Below are EAM values of mean nearest-neighbour distance and surface energy for 10 films that contain copper, obtained with LAMMPS 22 Jul 2025.

```
crystal        crystal structure    film  mean nearest-neighbour distance (Å)  surface energy (J/m²)
NiCu5(010)                  Cmmm  15.9 Å                                 2.53                   1.50
CoCu2(110)                  C2/m   7.1 Å                                 2.47                   1.98
CuAu2Pt3(100)               C2/m  17.0 Å                                 2.67                   1.88
CoCu(11-20)                 R-3m   6.2 Å                                 2.48                   1.99
Al3Cu(10-10)               P-3m1   7.2 Å                                 2.57                   0.94
CoNiCu(110)                 I4mm   8.7 Å                                 2.49                   1.82
Zr2Cu(110)                I4/mmm   6.8 Å                                 2.79                   1.27
CoNi2Cu(110)                Pmm2   8.0 Å                                 2.49                   1.73
Co2Cu(110)                I4/mmm   5.4 Å                                 2.49                   1.90
TiCu(110)                 P4/nmm   8.8 Å                                 2.60                   1.51
```

Among these crystals, CoCu(11-20) shows the highest surface energy and Al3Cu(10-10) the lowest, with 1.99 J/m² and 0.94 J/m². Surface energy and mean nearest-neighbour distance tend to move in opposite directions across the table. Compared with NiCu5(010), CuAu2Pt3(100) has a higher surface energy, 1.88 J/m² against 1.50 J/m², but a larger mean nearest-neighbour distance, 2.67 Å against 2.53 Å. A mean surface energy of 1.88 J/m² holds for the 5 crystals that contain cobalt, compared with 1.42 J/m² for the others.